Results for point defects in crystals that contain sulfur: outward shift of the neighbours, gap between filled and empty levels and defect formation energy

For 12 point defects in crystals that contain sulfur, the table gives the outward shift of the neighbours, gap between filled and empty levels and defect formation energy, all calculated in VASP at the rev-vdW-DF2 level.

| crystal | crystal structure | defect | mean outward shift of neighbours (Å) | gap between filled and empty levels (eV) | defect formation energy (eV) |
|---|---|---|---|---|---|
| GeSb2Te2S2 | R3m | Ge vacancy, cell of 27 atoms | -0.1 | 0.000 | 1.52 |
| Mo4TeSe4S3 | P3m1 | Se-on-Mo antisite (site 3 of 4), cell of 36 atoms | 0.1 | 0.000 | 5.11 |
| W2Se3S | P3m1 | S-on-W antisite (next to 3 S and 3 Se), cell of 24 atoms | 0.1 | 0.000 | 5.48 |
| PdPtSe2S2 | P2_1 | Pt vacancy, cell of 23 atoms | 0.1 | 0.000 | 1.76 |
| Mo4Se3S5 | P3m1 | S vacancy (site 5 of 5), cell of 35 atoms | 0.0 | 0.025 | 3.29 |
| MnNiP2S6 | C2 | S vacancy (site 2 of 3), cell of 29 atoms | -0.2 | 0.038 | 1.17 |
| WMoTeS3 | P3m1 | S vacancy (site 1 of 3), cell of 23 atoms | -0.1 | 0.116 | 3.51 |
| Ge4TeSe2S | Pm | Te-on-S antisite, cell of 32 atoms | 0.3 | 0.443 | 0.67 |
| Mo2TeSe2S | P3m1 | Te-on-Se antisite (site 1 of 2), cell of 24 atoms | 0.0 | 0.455 | 0.71 |
| Ga4SeS3 | P3m1 | S vacancy (site 1 of 3), −0.8% biaxial strain in the (0001) plane, cell of 31 atoms | -0.2 | 0.481 | 3.04 |
| W3MoSe7S | P3m1 | S-on-Se antisite (site 7 of 7), cell of 36 atoms | 0.0 | 0.808 | -0.62 |
| WMo3S8 | Pmm2 | W-on-Mo antisite (site 1 of 3), cell of 24 atoms | 0.0 | 0.862 | 0.19 |

On the whole, a larger gap between filled and empty levels goes along with a lower defect formation energy in this table. The S vacancy in WMoTeS3 doesn't follow this tendency: its gap between filled and empty levels is larger than that of the Ge vacancy in GeSb2Te2S2 (0.116 eV against 0.000 eV), yet its defect formation energy is higher (3.51 eV against 1.52 eV).